The shear modulus, longitudinal speed of sound, Debye temperature and volume per atom of crystals that contain titanium

This table holds calculated values, not measured ones: the shear modulus, longitudinal speed of sound, Debye temperature and volume per atom of 9 crystals that contain titanium, obtained with GFN1-xTB in tblite.

```
crystal     structure  shear modulus (GPa)  longitudinal speed of sound (km/s)  elastic Debye temperature (K)  volume per atom (Å³)
HfTi5C2N2          C2                   69                                 6.5                         474.51                11.722
TiS2             Pa-3                   65                                 7.0                         536.69                16.521
Hf2Ti5N7         Immm                  106                                 6.4                         547.46                 9.506
HfTiV2C2N2     P4/mmm                  117                                 6.8                         587.71                 9.411
Ti3CN2          P-3m1                  113                                 8.6                         719.70                 9.428
Ti3CN2           C2/m                  117                                 8.6                         731.97                 9.425
Ti3CN2           Cmcm                  119                                 8.7                         740.44                 9.432
TiVC2            Imma                  125                                 8.6                         751.21                 9.058
TiVC2           Fd-3m                  128                                 8.6                         759.45                 9.085
```

A larger volume per atom usually goes with a lower shear modulus here. The tendency does not hold for Ti3CN2 (Cmcm) and HfTiV2C2N2. The volume per atom of Ti3CN2 (Cmcm) is 9.432 Å³ and that of HfTiV2C2N2 is 9.411 Å³, but the shear modulus of Ti3CN2 (Cmcm), 119 GPa, is higher than the 117 GPa of HfTiV2C2N2. The largest volume per atom in the table belongs to TiS2, at 16.521 Å³, and the smallest to TiVC2 (Imma), at 9.058 Å³.